### Notes on crystals that contain strontium: mean nearest-neighbour distance, longitudinal speed of sound and shear modulus

The table below covers 8 crystals that contain strontium. Its columns give the mean nearest-neighbour distance, longitudinal speed of sound and shear modulus. None of these values was measured. They come from SevenNet-l3i5+D3(BJ) calculations in SevenNet. The column for mean atomic mass needs no calculation. The formula gives it directly.

| crystal | mean nearest-neighbour distance (Å) | longitudinal speed of sound (km/s) | mean atomic mass (u) | shear modulus (GPa) |
|---|---|---|---|---|
| Sr3MgO4 (Pm-3m) | 2.50 | 6.1 | 43.90 | 60.9 |
| BaSrZr2O6 (Pmm2) | 2.23 | 6.7 | 50.34 | 77.8 |
| BaSrHfTiO6 (Pmm2) | 2.13 | 6.3 | 54.73 | 88.0 |
| BaSrCl2F2 (Imma) | 2.74 | 4.1 | 55.64 | 19.3 |
| SrSnO2 (P2_1/c) | 2.22 | 3.9 | 59.58 | 27.2 |
| Ba3SrSn4O8 (P1) | 2.23 | 3.6 | 68.90 | 22.6 |
| SrHf2PbO6 (Fm-3m) | 2.23 | 5.8 | 74.78 | 92.2 |
| Sr4Sb2O (I4/mmm) | 2.82 | 3.8 | 87.14 | 20.0 |

SrHf2PbO6 has the highest shear modulus in the table, at 92.2 GPa. BaSrCl2F2 has the lowest shear modulus, at 19.3 GPa. Compare the shear modulus with the longitudinal speed of sound. On the whole, a higher shear modulus comes with a higher longitudinal speed of sound. Ba3SrSn4O8 and BaSrCl2F2 break the pattern. Ba3SrSn4O8 has the higher shear modulus, at 22.6 GPa against 19.3 GPa. Its longitudinal speed of sound, 3.6 km/s, is lower than the 4.1 km/s of BaSrCl2F2. SrHf2PbO6 against BaSrZr2O6 breaks the tendency too. The shear modulus is 92.2 GPa for SrHf2PbO6 and 77.8 GPa for BaSrZr2O6, so SrHf2PbO6 has the higher shear modulus. Even so, SrHf2PbO6 has the lower longitudinal speed of sound, with 5.8 km/s against 6.7 km/s.